Table of mean nearest-neighbour distance and density for crystals of space group R3m that contain phosphorus

The mean nearest-neighbour distance and density in this table come from rev-vdW-DF2 calculations in CP2K and cover 13 crystals of space group R3m that contain phosphorus. The mean atomic mass needs no calculation and follows directly from each formula.

\begin{tabular}{lrrr}
\hline
crystal & mean nearest-neighbour distance (Å) & mean atomic mass (u) & density (g/cm³) \\
\hline
In5As3P2 & 2.62 & 86.1 & 5.051 \\
Zn2PBr & 2.38 & 60.4 & 4.138 \\
AlBP2 & 2.09 & 24.9 & 2.565 \\
SiPbP2 & 2.37 & 74.3 & 4.585 \\
AlInP2 & 2.42 & 50.9 & 3.607 \\
ZnSiP2 & 2.26 & 38.9 & 3.298 \\
Ga5As3P2 & 2.43 & 63.5 & 4.682 \\
GaIn3Sb2P2 & 2.61 & 90.0 & 5.029 \\
GePbP2 & 2.45 & 85.4 & 4.933 \\
CdSiP2 & 2.32 & 50.6 & 3.743 \\
Ga2In3As3P2 & 2.51 & 77.1 & 4.915 \\
Y2Pt2SbP & 2.72 & 120.1 & 8.848 \\
B2PN & 1.70 & 16.7 & 3.115 \\
\hline
\end{tabular}

On the whole, density rises with mean atomic mass in this table, with some exceptions. One exception is AlBP2: its mean atomic mass is higher than that of B2PN (24.9 u against 16.7 u), yet its density is lower (2.565 g/cm³ against 3.115 g/cm³). AlBP2 has the heavier atoms and still the lower density. Density is the mean atomic mass over the volume per atom, and each atom of AlBP2 takes up more room, 16.1 Å³ compared with 8.9 Å³ for B2PN. The highest density in the table belongs to Y2Pt2SbP (8.848 g/cm³), the lowest to AlBP2 (2.565 g/cm³).